# Surface energy, electron affinity and band gap across films that contain oxygen

The table below lists 19 films that contain oxygen with their surface energy, electron affinity and band gap, all of them calculated with PBEsol in VASP.

```
crystal          crystal structure    film  surface energy (J/m²)  electron affinity (eV)  band gap (eV)
AlCuO2(100)                 Pna2_1   5.2 Å                    0.7                     3.8          0.913
SiGeO4(010)                     Pc  15.3 Å                    1.8                     5.1          1.635
MgZnCdO3(11-20)               P3m1   8.3 Å                    0.9                     4.4          1.198
LaYV2O8(100)                 I-4m2   7.3 Å                    0.5                     4.1          3.093
TiO2(100)                     C2/m  17.5 Å                    0.8                     4.8          2.754
Al2SiGeO7(010)                  Cm   7.9 Å                    1.7                     4.6          2.865
In2O3(010)                    Pbcn   5.5 Å                    1.4                     5.7          0.677
GeO2(001)                 P4_12_12  10.8 Å                    1.5                     5.9          2.131
ZnBeO2(110)                  I-42d   9.0 Å                    1.3                     3.7          2.724
MnSeO3(100)                   Pnma  12.0 Å                    0.5                     4.5          0.688
ZrTiO4(010)                   P2/c  10.2 Å                    0.7                     4.8          3.133
BSbO4(100)                     I-4   9.6 Å                    1.1                     4.2          2.404
Li2TaNbO6(010)                Amm2   9.8 Å                    0.2                     4.5          3.075
TiGeO4(100)                  I-4m2   3.7 Å                    0.7                     4.7          3.490
NaVO3(001)                    C2/c  11.1 Å                    0.4                     3.9          2.946
SiO2(001)                 P4_12_12   7.0 Å                    2.1                     4.5          3.558
ScPO4(110)                I4_1/amd   4.7 Å                    0.9                     3.7          4.198
MgTa2O6(001)              P4_2/mnm  13.8 Å                    2.3                     4.8          2.633
BaO(110)                 rock salt   9.8 Å                    0.9                     1.2          1.438
```

In this table the band gap and the surface energy don't show any clear relation to each other. If you run down the column, ScPO4(110) has the largest band gap at 4.198 eV, and In2O3(010) has the smallest at 0.677 eV.